Each row gives one of 15 films with (010) faces, with the electron affinity and band gap calculated with PBE in SIESTA. Structural relaxation preceded these calculations and used PBEsol.

```
crystal           crystal structure    film  electron affinity (eV)  band gap (eV)
Ba2LaNbO6(010)                 C2/m   6.1 Å                     1.6           2.75
Pb2TeSe(010)                 Pmc2_1  15.0 Å                     3.2           0.39
Zn2CdHgS4(010)                   Cm   3.9 Å                     3.2           2.83
Al3In2As4P(010)                Imm2   4.1 Å                     3.4           1.71
LuTaO4(010)                    P2/c  16.2 Å                     3.5           4.06
Ga3InAs4(010)                    Cm   4.1 Å                     3.5           1.84
Pb3TeSe2(010)                P2_1/m   8.8 Å                     3.6           1.02
Li2TaNbO6(010)                 Amm2   6.6 Å                     3.7           3.93
Ga3In2SbAs4(010)                 Cm   8.4 Å                     3.7           1.07
TaNbO5(010)                  P2_1/m   3.8 Å                     3.9           2.65
Al2Ga3AsP4(010)                  Cm   7.8 Å                     4.1           1.22
AlBP2(010)                       Cm   6.6 Å                     4.2           0.87
Zn3CdO4(010)                     Cm   8.3 Å                     4.7           1.18
Ga2SiGeO7(010)                   Cm  12.4 Å                     4.8           2.70
NbVO5(010)                       Cm   7.4 Å                     4.9           1.86
```

The band gap and the electron affinity vary here without a clear connection. The band gap hardly separates Ga3InAs4(010) from NbVO5(010) (1.84 eV against 1.86 eV), while the electron affinity does (3.5 eV against 4.9 eV). NbVO5(010) has the largest electron affinity in the table (4.9 eV). The smallest belongs to Ba2LaNbO6(010) (1.6 eV).